**Mean nearest-neighbour distance, isotopically pure lattice thermal conductivity at 300 K and formation energy of crystals of space group I-42m**

The table below lists the mean nearest-neighbour distance, isotopically pure lattice thermal conductivity at 300 K and formation energy of 10 crystals of space group I-42m, calculated with PET-OMat-S+D3(BJ) in UPET.

\begin{tabular}{lrrr}
\hline
crystal & mean nearest-neighbour distance (Å) & lattice thermal conductivity at 300 K, single isotopes (W/(m K)) & formation energy (eV/atom) \\
\hline
MgCu2GeTe4 & 2.591 & 3.73 & -0.198 \\
Al3InSb4 & 2.683 & 14.75 & -0.046 \\
Al4Sb2AsP & 2.472 & 30.14 & -0.231 \\
Al3InAs4 & 2.475 & 21.33 & -0.346 \\
ZnCu2GeTe4 & 2.564 & 8.01 & -0.110 \\
Al3InP4 & 2.381 & 24.94 & -0.481 \\
CdCu2GeTe4 & 2.597 & 3.17 & -0.101 \\
Cu2HgGeTe4 & 2.597 & 2.02 & -0.046 \\
AlAgHg2Te4 & 2.697 & 0.65 & -0.176 \\
TlAgHg2Te4 & 2.796 & 0.81 & -0.061 \\
\hline
\end{tabular}

- In most cases, the crystals with the higher formation energy also showed the larger mean nearest-neighbour distance.
- The trend did not hold for Cu2HgGeTe4 compared with AlAgHg2Te4. Although Cu2HgGeTe4 had the higher formation energy (-0.046 eV/atom versus -0.176 eV/atom), its mean nearest-neighbour distance (2.597 Å) was smaller than that of AlAgHg2Te4 (2.697 Å).
- A mean formation energy of -0.115 eV/atom was found for the 6 crystals that contain tellurium, compared with -0.276 eV/atom for the remainder.
- In the series Al3InP4 -0.481 eV/atom, Al3InAs4 -0.346 eV/atom, Al3InSb4 -0.046 eV/atom, where one element moved down a group, the formation energy rose at each step.